# Calculated minimum direct gaps for crystals that contain selenium

Below are minimum direct gaps of 6 crystals that contain selenium. None of the values is measured. They were computed in VASP with QSGW. The structures were relaxed beforehand with r2SCAN. The mean atomic mass is not a calculated result. It follows from the formula.

<table>
<tr><th>crystal</th><th>structure</th><th>mean atomic mass (u)</th><th>minimum direct gap (eV)</th></tr>
<tr><td>BaYSe2F</td><td>P4/mmm</td><td>80.64</td><td>3.7</td></tr>
<tr><td>SiSe2</td><td>I-42d</td><td>62.01</td><td>4.1</td></tr>
<tr><td>Ca2SeS</td><td>P-4m2</td><td>47.80</td><td>5.4</td></tr>
<tr><td>LiGaSeS</td><td>I2_12_12_1</td><td>46.92</td><td>4.7</td></tr>
<tr><td>CaCu2SiSeS3</td><td>Cm</td><td>46.30</td><td>3.5</td></tr>
<tr><td>Mg2SeS</td><td>P-4m2</td><td>39.91</td><td>5.1</td></tr>
</table>

There is no clear pattern between the mean atomic mass and the minimum direct gap in this data.